**Band gap, ionisation energy and surface energy: films that contain sulfur**

Here are 18 films that contain sulfur. The band gap, ionisation energy and surface energy in each row come from PBEsol calculations run in the unnamed code.

```
crystal,crystal structure,film,band gap (eV),ionisation energy (eV),surface energy (J/m²)
ZnCd2Hg3Te3S3(010),Cm,19.5 Å,0.2,5.175,0.22
CuAsS(100),Pnma,5.6 Å,0.3,4.573,0.49
Ag2S(100),P4_32_12,4.5 Å,0.5,4.944,0.44
Pb2SeS(10-10),R-3m,3.7 Å,0.5,4.370,0.49
AlCu2BS4(100),I-4,10.1 Å,0.6,5.679,1.19
Pb3Se2S(010),Immm,9.1 Å,0.7,4.448,0.28
CdHg4S5(11-20),R3m,8.3 Å,0.8,5.612,0.26
Cd3SeS2(11-20),P-3m1,3.9 Å,1.0,5.319,0.47
Cd3Hg2SeS4(100),I-4m2,6.3 Å,1.0,5.434,0.37
Mg2Zn4Te3S3(010),Cm,18.5 Å,1.4,5.273,0.17
In2S3(10-10),R-3c,7.6 Å,1.5,6.312,0.34
AgGaS2(110),I-42d,10.0 Å,1.7,5.967,0.43
Zn4TeSe2S(11-20),P3m1,10.0 Å,1.7,5.370,0.28
Al2S3(10-10),R-3c,7.0 Å,2.2,6.254,0.58
Mg2TeS(11-20),P3m1,10.7 Å,2.4,5.659,0.34
MgZn4SeS4(11-20),R3m,7.7 Å,2.4,5.976,0.49
Mg4Se3S(11-20),P-6m2,4.5 Å,2.7,5.941,0.44
Mg2Zn2SeS3(11-20),P3m1,3.9 Å,3.0,6.257,0.44
```

The surface energy ranges from 0.17 J/m² for Mg2Zn4Te3S3(010) up to 1.19 J/m² for AlCu2BS4(100). The ionisation energy and the surface energy vary here without any clear connection. Averaged over the 4 crystals that contain tellurium, the surface energy is 0.25 J/m². Over the remaining ones it is 0.48 J/m².